**Band gaps across crystals of three elements**

This page collects the calculated band gaps of 9 crystals of three elements, obtained with HSE06 in VASP 6.6.1. Relaxation of the structures was done earlier with r2SCAN, not with the method used here. Mean atomic mass is fixed by the formula and is not a result of the calculations.

| crystal | mean atomic mass (u) | band gap (eV) |
|---|---|---|
| BaTiO3 (P4mm) | 46.64 | 3.30 |
| TaFeO4 (Cmmm) | 50.13 | 2.59 |
| GaInN2 (Pna2_1) | 53.14 | 1.75 |
| SiSn5C6 (P31m) | 57.81 | 2.38 |
| TiWN2 (Pmm2) | 64.93 | 0.00 |
| Al3InSb4 (Amm2) | 85.35 | 1.46 |
| AlIn2Sb3 (Pm) | 103.65 | 0.89 |
| SnPb5S6 (C2/m) | 112.26 | 0.67 |
| TlAgS (Pnma) | 114.77 | 1.09 |

Of all entries, BaTiO3 has the largest band gap (3.30 eV) and TiWN2 the smallest band gap (0.00 eV). Mean atomic mass and band gap mostly run opposite: a higher mean atomic mass usually comes with a smaller band gap. One exception is TlAgS compared with TiWN2: a higher mean atomic mass (114.77 u against 64.93 u), but a larger band gap (1.09 eV against 0.00 eV).